For this screening we calculated the Poisson's ratio and density of states near the Fermi level of 12 crystals of three elements using PBE as implemented in SIESTA, and the results are collected in the table.

| crystal | Poisson's ratio | DOS within 0.2 eV of the Fermi level (states/eV per atom) |
|---|---|---|
| HfTiN2 (P4/mmm) | 0.237 | 0.42 |
| TiTaAl2 (Pmmm) | 0.284 | 0.65 |
| ZrAlCu2 (Heusler) | 0.330 | 0.32 |
| ZrCrMo2 (P2/m) | 0.354 | 0.86 |
| VNiF (R3m) | 0.356 | 0.97 |
| LaPtSb (P-6m2) | 0.361 | 0.40 |
| ZnCuSe2 (R3m) | 0.364 | 0.56 |
| CdCuO2 (P-4m2) | 0.368 | 0.26 |
| CuSnP2 (I-42d) | 0.370 | 0.53 |
| InAu2Pd (Pmmm) | 0.395 | 0.46 |
| ZnAlAu (half-Heusler) | 0.438 | 0.34 |
| FeCu2H6 (Fm-3m) | 0.448 | 0.47 |

The Poisson's ratio spans from 0.237 for HfTiN2 up to 0.448 for FeCu2H6. Sorting by Poisson's ratio leaves the density of states near the Fermi level without a clear pattern. Close in Poisson's ratio (0.354 and 0.361), ZrCrMo2 and LaPtSb still end up well apart in density of states near the Fermi level (0.86 states/eV per atom and 0.40 states/eV per atom).